For 10 crystals that contain aluminium, the volume per atom and density given here come from PBE calculations run in VASP 6.6.1. The mean atomic mass needs no calculation of the crystal and is derived from the formula alone.

```
crystal  structure  volume per atom (Å³)  mean atomic mass (u)  density (g/cm³)
Ta9Al           P1                  18.0                165.55            15.26
AlRu4       P6/mmm                  21.8                 86.25             6.56
TaAl5N6     P4/mmm                   9.0                 33.33             6.12
Al6W          Cmcm                  17.1                 49.39             4.80
Ti4AlC3   P6_3/mmc                  12.1                 31.81             4.36
ZrAl2N3     P6_3mc                  12.3                 31.20             4.21
TiAl          Cmcm                  16.5                 37.42             3.76
AlGa2P3       P2_1                  20.9                 43.23             3.44
Al4B3P       P-6m2                  12.2                 21.42             2.91
AlH2          Pnnn                  14.6                  9.67             1.10
```

Where the mean atomic mass is higher, the volume per atom is mostly larger too. The tendency does not hold for TaAl5N6 and AlH2. With a higher mean atomic mass (33.33 u against 9.67 u), TaAl5N6 still has a smaller volume per atom (9.0 Å³ against 14.6 Å³). AlRu4 has the largest volume per atom in the table (21.8 Å³), and TaAl5N6 has the smallest volume per atom (9.0 Å³).